The table below lists the minimum optical phonon frequency, maximum zone-centre phonon frequency without LO shift and volume per atom of 8 crystals of space group Cmmm, calculated with PET-OMat-S in UPET 0.3.1.

```
crystal    min. optical phonon at Γ (cm⁻¹)  max. phonon at Γ, no LO shift (cm⁻¹)  volume per atom (Å³)
In3Ni2Ag                                61                                   214                19.340
CoCu                                   -71                                   267                11.449
TaVSe4                                  18                                   277                22.746
Al4NiCu                               -115                                   366                15.614
NbW2MoSi8                              108                                   419                13.917
BiSbO4                                  90                                   657                14.741
TiMnO4                                  75                                   740                10.211
TiNbCr2O8                             -150                                   755                10.918
```

- TiMnO4 shows the smallest volume per atom (10.211 Å³), and TaVSe4 the largest (22.746 Å³).
- There is a general tendency for the volume per atom to be smaller in crystals whose maximum zone-centre phonon frequency without LO shift is higher, with some departures.
- One departure from the trend: Al4NiCu has a higher maximum zone-centre phonon frequency without LO shift than CoCu (366 cm⁻¹ versus 267 cm⁻¹), while its volume per atom is larger (15.614 Å³ versus 11.449 Å³).
- For the 3 crystals that contain oxygen, the volume per atom averages 11.957 Å³. The remaining crystals average 16.613 Å³.

The negative frequencies in this table are imaginary frequencies written in the usual way, and they show that the structure is unstable in this particular form.